Here we turn to 14 films with (001) faces. Their density of states near the Fermi level and work function, as calculated with r2SCAN in GPAW 26.7.0, are listed in the table that follows. The starting point for these calculations was a set of structures already relaxed with PBE.

| crystal | crystal structure | film | DOS within 0.2 eV of the Fermi level (states/eV per atom) | work function (eV) |
|---|---|---|---|---|
| PdSe2(001) | Pa-3 | 12.5 Å | 0.412 | 5.1 |
| S(001) | Cmmm | 10.3 Å | 0.490 | 6.2 |
| Al3GaPt4(001) | – | 10 Å, Ga at the surface | 0.257 | 4.6 |
| Ag(001) | fcc | 12.4 Å | 0.269 | 4.2 |
| WMo6(001) | C2/m | 5.2 Å | 1.188 | 3.7 |
| SiC(001) | rock salt | 12.2 Å | 0.212 | 4.6 |
| AlGaSn(001) | – | 9 Å, Sn at the surface | 0.489 | 4.1 |
| AlNi(001) | P2_13 | 11.6 Å | 0.313 | 4.4 |
| Al4Cu(001) | C2/m | 11.9 Å | 0.374 | 4.3 |
| AlCu2Ru2(001) | – | 7 Å, Cu at the surface | 1.048 | 4.7 |
| TaC(001) | – | 11 Å, Ta at the surface | 0.323 | 3.6 |
| Mo(001) | bcc | 7.9 Å | 1.366 | 3.9 |
| WSi2(001) | I4/mmm | 15.7 Å | 0.272 | 4.6 |
| AlAs(001) | rock salt | 15.9 Å | 0.379 | 4.8 |

Comparing the density of states near the Fermi level with the work function, we find no clear pattern connecting the two for these crystals. A similar density of states near the Fermi level does not guarantee a similar work function. For S(001) and AlGaSn(001) the density of states near the Fermi level is 0.490 states/eV per atom and 0.489 states/eV per atom, but the work function is 6.2 eV and 4.1 eV. The work function is largest for S(001), where it reaches 6.2 eV, and smallest for TaC(001), where it comes to 3.6 eV.